## A table of films that contain arsenic with minimum direct gap and mean nearest-neighbour distance

Here are 11 films that contain arsenic. We calculated their minimum direct gap and mean nearest-neighbour distance with r2SCAN, using GPAW 26.7.0.

| crystal | crystal structure | film | minimum direct gap (eV) | mean nearest-neighbour distance (Å) |
|---|---|---|---|---|
| RuAs4(010) | P2_1/c | 10.2 Å | 0.3 | 2.42 |
| GaB2As3(100) | Imm2 | 5.4 Å | 0.6 | 2.12 |
| BaAgAs(11-20) | P6_3/mmc | 9.0 Å | 0.7 | 2.81 |
| GaAlAs2(11-20) | R3m | 6.0 Å | 0.8 | 2.44 |
| GaIn2Sb2As(11-20) | P3m1 | 8.8 Å | 1.1 | 2.64 |
| B3AsP2(11-20) | P3m1 | 9.8 Å | 1.1 | 1.95 |
| GaAs(110) | zinc blende | 6.1 Å | 1.1 | 2.45 |
| AlGa4As5(100) | Imm2 | 8.1 Å | 1.4 | 2.44 |
| Ga2BAs3(11-20) | P3m1 | 3.9 Å | 2.0 | 2.19 |
| Ga3AlAs4(11-20) | P3m1 | 8.0 Å | 2.0 | 2.43 |
| AlAs(001) | Pa-3 | 3.5 Å | 2.5 | 2.39 |

What about the minimum direct gap and the mean nearest-neighbour distance? In this table I don't see a clear link between them. Mean minimum direct gap: 1.7 eV for the 4 crystals that contain aluminium, 1.0 eV for the others.